Listed here are 11 crystals of space group P6_3/mmc that contain oxygen with their basal-plane lattice thermal conductivity at 300 K and lattice parameter c, calculated at the PBEsol level using Quantum ESPRESSO.

| crystal | basal-plane lattice thermal conductivity at 300 K (W/(m K)) | c (Å) |
|---|---|---|
| AlAuO2 | 39.47 | 12.2065 |
| ScAuO2 | 9.71 | 12.1267 |
| YCuO2 | 15.88 | 11.2674 |
| AlAgO2 | 43.58 | 12.2108 |
| GaCuO2 | 20.26 | 11.4243 |
| GaAgO2 | 20.01 | 12.3694 |
| YAgO2 | 11.38 | 12.2476 |
| ScAgO2 | 16.61 | 12.2959 |
| GaInO3 | 21.33 | 12.0433 |
| LiNbO2 | 29.56 | 10.3926 |
| NaNbO2 | 41.60 | 11.8704 |

At 43.58 W/(m K), the basal-plane lattice thermal conductivity at 300 K of AlAgO2 is the highest in the set. The lowest basal-plane lattice thermal conductivity at 300 K belongs to ScAuO2, with 9.71 W/(m K). In this table, the lattice parameter c and the basal-plane lattice thermal conductivity at 300 K show no clear relation to each other. AlAgO2 and YAgO2 have nearly the same lattice parameter c (12.2108 Å and 12.2476 Å), yet their basal-plane lattice thermal conductivities at 300 K differ clearly: 43.58 W/(m K) against 11.38 W/(m K).